For 10 crystals that contain lead, the formation energy, elastic constant C11 and Fermi velocity were calculated with PBEsol, using VASP, and are collected in the table. Unlike the other columns, the mean atomic mass follows from the formula alone.

| crystal | formation energy (eV/atom) | C11 (GPa) | mean atomic mass (u) | mean Fermi velocity (×10⁵ m/s) |
|---|---|---|---|---|
| Na2InPb (F-43m) | -0.12 | 25.09 | 92.00 | 6.501 |
| In2Pb (antifluorite) | 0.15 | 36.97 | 145.61 | 7.617 |
| Li3Pb (Fm-3m) | -0.35 | 37.01 | 57.00 | 8.396 |
| Li2AgPb (F-43m) | -0.29 | 55.26 | 82.24 | 10.174 |
| NaPb (P4/mmm) | -0.14 | 58.02 | 115.09 | 10.656 |
| YGaPb (half-Heusler) | -0.22 | 59.46 | 121.94 | 5.266 |
| HgPbSe2 (P4/mmm) | -0.29 | 86.27 | 141.43 | 6.717 |
| HgPbS2 (P4/mmm) | -0.27 | 98.43 | 117.98 | 7.202 |
| YCu2Pb (Heusler) | -0.21 | 110.96 | 105.80 | 8.655 |
| ZnNi2Pb (Heusler) | 0.07 | 144.33 | 97.49 | 5.927 |

ZnNi2Pb shows the highest elastic constant C11 of the table and Na2InPb the lowest. No clear relation between the elastic constant C11 and the Fermi velocity is seen in this table.